Results for crystals of space group Imm2: effective hole mass and band gap

We calculated the effective hole mass and band gap of 8 crystals of space group Imm2 with revPBE, using SIESTA. The values are collected below. The geometries used here were relaxed with PBE in a separate step. The mean atomic mass is not a calculated result. It follows from the formula.

\begin{tabular}{lrrr}
\hline
crystal & hole mass (mₑ) & mean atomic mass (u) & band gap (eV) \\
\hline
Si4SnC5 & 0.577 & 29.11 & 0.91 \\
YSc4AlInN7 & 0.426 & 36.33 & 0.69 \\
CaHfAl2O6 & 1.201 & 36.85 & 4.22 \\
Sc4AlIn2N7 & 0.445 & 38.18 & 1.06 \\
Al4GaAs2P3 & 0.274 & 42.04 & 1.53 \\
BaHfAl2O6 & 1.191 & 46.58 & 3.93 \\
HfAl2PbO6 & 1.270 & 53.56 & 3.08 \\
Ga3In2AsP4 & 0.155 & 63.76 & 0.89 \\
\hline
\end{tabular}

Crystals with a larger effective hole mass mostly have a larger band gap as well. Si4SnC5 goes against this tendency. Its effective hole mass is larger than that of Al4GaAs2P3 (0.577 mₑ against 0.274 mₑ), yet its band gap is smaller (0.91 eV against 1.53 eV). The mean effective hole mass is 1.221 mₑ for the 3 crystals that contain oxygen and 0.375 mₑ for all others. HfAl2PbO6 has the largest effective hole mass, at 1.270 mₑ. Ga3In2AsP4 has the smallest, at 0.155 mₑ. revPBE tends to give band gaps below the measured values.